We begin with a table of 11 crystals of space group P-1. It shows the band gap and effective hole mass of each crystal, calculated in VASP with PBE.

| crystal | band gap (eV) | hole mass (mₑ) |
|---|---|---|
| HfSiGe2O8 | 2.1 | 1.57 |
| BiSbAs2O10 | 1.1 | 2.51 |
| TaBi3O7 | 2.5 | 0.98 |
| Ag2CO3 | 1.1 | 1.78 |
| Y2TaNbO8 | 2.4 | 3.94 |
| Sc8AlGaN10 | 0.4 | 0.41 |
| ScAlBr2Cl4 | 2.1 | 1.13 |
| Pb4AsTe2Br | 0.3 | 0.15 |
| Sc8GaInN10 | 0.6 | 0.48 |
| ScAl2Ga2N5 | 2.1 | 0.69 |
| YSc8InN10 | 0.5 | 0.41 |

When we compare band gap and effective hole mass, we find that the two tend to rise together: a larger band gap mostly goes with a larger effective hole mass. The tendency does not hold for every pair. Compare TaBi3O7 and BiSbAs2O10: TaBi3O7 has the larger band gap (2.5 eV against 1.1 eV), while its effective hole mass is smaller (0.98 mₑ against 2.51 mₑ).

The 5 crystals that contain oxygen have a mean band gap of 1.8 eV, while the others have a mean of 1.0 eV. Among these crystals, the band gap is largest for TaBi3O7 and smallest for Pb4AsTe2Br, with values of 2.5 eV and 0.3 eV respectively.